Below you find the density and mean nearest-neighbour distance of 8 crystals of space group Cm. None of these values were measured. They were calculated with PBEsol+D3 in GPAW.

```
crystal         density (g/cm³)  mean nearest-neighbour distance (Å)
Al3AsP2                     2.9                                2.374
Be2Br3Cl                    3.4                                2.106
AlGa2P3                     3.5                                2.359
Al3Ga3As2P4                 3.7                                2.376
AlGa3As2P2                  4.3                                2.386
Zn3Al3SbAs2Se3              4.7                                2.430
Ga2AsP                      4.8                                2.385
AlGa2N3                     5.1                                1.921
```

We looked for a connection between the density and the mean nearest-neighbour distance. In this table, none is clearly visible. Which crystal has the largest mean nearest-neighbour distance? The answer is Zn3Al3SbAs2Se3, with 2.430 Å. The smallest mean nearest-neighbour distance is found for AlGa2N3, with 1.921 Å.